### Mean nearest-neighbour distance, work function and surface energy of films with (010) faces that contain germanium

The table lists the mean nearest-neighbour distance, work function and surface energy of 14 films with (010) faces that contain germanium. All values were calculated with PBE in VASP.

```json
[
  {"crystal": "Ce2Al2SiGe(010)", "crystal structure": "Imm2", "film": "4.2 Å", "mean nearest-neighbour distance (Å)": 2.65, "work function (eV)": 3.211, "surface energy (J/m²)": 1.2},
  {"crystal": "ZrSiGe(010)", "crystal structure": "Fdd2", "film": "9.1 Å", "mean nearest-neighbour distance (Å)": 2.61, "work function (eV)": 3.483, "surface energy (J/m²)": 1.5},
  {"crystal": "YTlGe(010)", "crystal structure": "Cmcm", "film": "15.5 Å", "mean nearest-neighbour distance (Å)": 2.97, "work function (eV)": 3.491, "surface energy (J/m²)": 0.9},
  {"crystal": "HfTiGe2(010)", "crystal structure": "Amm2", "film": "7.7 Å", "mean nearest-neighbour distance (Å)": 2.69, "work function (eV)": 3.855, "surface energy (J/m²)": 1.6},
  {"crystal": "ZrTiGe2(010)", "crystal structure": "Amm2", "film": "3.9 Å", "mean nearest-neighbour distance (Å)": 2.69, "work function (eV)": 3.953, "surface energy (J/m²)": 1.6},
  {"crystal": "WSiGe(010)", "crystal structure": "Cmcm", "film": "12.1 Å", "mean nearest-neighbour distance (Å)": 2.61, "work function (eV)": 4.289, "surface energy (J/m²)": 1.8},
  {"crystal": "W3Si5Ge(010)", "crystal structure": "Fmm2", "film": "13.8 Å", "mean nearest-neighbour distance (Å)": 2.56, "work function (eV)": 4.357, "surface energy (J/m²)": 2.3},
  {"crystal": "W2Si3Ge(010)", "crystal structure": "Amm2", "film": "9.2 Å", "mean nearest-neighbour distance (Å)": 2.54, "work function (eV)": 4.385, "surface energy (J/m²)": 2.0},
  {"crystal": "CoNiSiGe(010)", "crystal structure": "P2_1/m", "film": "8.1 Å", "mean nearest-neighbour distance (Å)": 2.26, "work function (eV)": 4.574, "surface energy (J/m²)": 1.8},
  {"crystal": "NiPdGe(010)", "crystal structure": "Amm2", "film": "5.5 Å", "mean nearest-neighbour distance (Å)": 2.40, "work function (eV)": 4.606, "surface energy (J/m²)": 1.5},
  {"crystal": "NiPtGe2(010)", "crystal structure": "P2_1/m", "film": "5.5 Å", "mean nearest-neighbour distance (Å)": 2.39, "work function (eV)": 4.618, "surface energy (J/m²)": 1.2},
  {"crystal": "PdPtGe2(010)", "crystal structure": "Pmc2_1", "film": "18.8 Å", "mean nearest-neighbour distance (Å)": 2.50, "work function (eV)": 4.721, "surface energy (J/m²)": 1.5},
  {"crystal": "Pt2SiGe(010)", "crystal structure": "P2_1/m", "film": "5.5 Å", "mean nearest-neighbour distance (Å)": 2.43, "work function (eV)": 4.740, "surface energy (J/m²)": 1.2},
  {"crystal": "Cu2GeSe3(010)", "crystal structure": "Imm2", "film": "11.9 Å", "mean nearest-neighbour distance (Å)": 2.38, "work function (eV)": 4.779, "surface energy (J/m²)": 0.2}
]
```

Of all entries, YTlGe(010) has the largest mean nearest-neighbour distance (2.97 Å) and CoNiSiGe(010) the smallest mean nearest-neighbour distance (2.26 Å). Crystals with a larger work function tend to have a smaller mean nearest-neighbour distance. The tendency does not hold for Pt2SiGe(010) and CoNiSiGe(010). With 4.740 eV, Pt2SiGe(010) has a larger work function than CoNiSiGe(010) (4.574 eV), while its mean nearest-neighbour distance, 2.43 Å, is larger than that of CoNiSiGe(010) (2.26 Å).